For 10 crystals of three elements we calculated the density, Young's modulus and elastic constant C12 with PET-MAD-S 1.6, using UPET 0.3.1, and collected the results in the table below.

```
crystal   structure  density (g/cm³)  Young's modulus (GPa)  C12 (GPa)
Sc3PbC        Pm-3m             6.25                  164.8      38.23
Ga5InP6        P3m1             4.26                  113.2      45.18
InAuSn2       P-3m1             8.65                   38.1      45.61
CdHg2Se3       P3m1             7.05                   36.5      37.94
AlGa4Bi5        I-4             6.97                   59.7      25.53
Nb2AsP        P-6m2             7.25                  268.7      92.29
YZrHf2        P-6m2             9.05                  109.8      48.37
TaRuGe        P-6m2            12.86                  138.4     248.86
NaYS2          R-3m             3.22                   83.1      27.24
NbAlRu2     Heusler             9.16                  288.8     124.52
```

As a rule, the elastic constant C12 is higher where the density is higher. This is a tendency, not a strict law. Compare CdHg2Se3 with Ga5InP6. Although CdHg2Se3 has the higher density (7.05 g/cm³, against 4.26 g/cm³), its elastic constant C12 of 37.94 GPa is lower than the 45.18 GPa of Ga5InP6.